**Band gap and effective electron mass for a set of crystals of three elements**

Calculated values of the band gap and effective electron mass follow for 8 crystals of three elements. The method is rSCAN, and the program is Quantum ESPRESSO. The structures used here are those relaxed with PBE. The column of mean atomic mass is derived from the formula and is not a result of the calculations.

| crystal | mean atomic mass (u) | band gap (eV) | electron mass (mₑ) |
|---|---|---|---|
| NbAlO4 (Cmmm) | 31 | 1.84 | 0.9 |
| Ca3PI3 (Pm-3m) | 76 | 1.78 | 0.4 |
| Ca3PCl3 (Pm-3m) | 37 | 2.25 | 0.5 |
| BaSr3S4 (Pm-3m) | 66 | 2.77 | 0.4 |
| Sc2Ti2O7 (Fd-3m) | 27 | 2.82 | 1.2 |
| Ag2CO3 (P2_1/m) | 46 | 0.73 | 0.7 |
| Cs3IO (P6_3/mmc) | 108 | 1.82 | 0.4 |
| LiAuCl2 (P3m1) | 69 | 1.48 | 0.4 |

Averaged over the 4 crystals that contain oxygen, the effective electron mass is 0.8 mₑ. Averaged over the others, it is 0.4 mₑ. The effective electron mass tends to fall as the mean atomic mass rises. An exception: Ag2CO3, with a higher mean atomic mass than Ca3PCl3 (46 u against 37 u), has an effective electron mass of 0.7 mₑ, which is larger than the 0.5 mₑ of Ca3PCl3.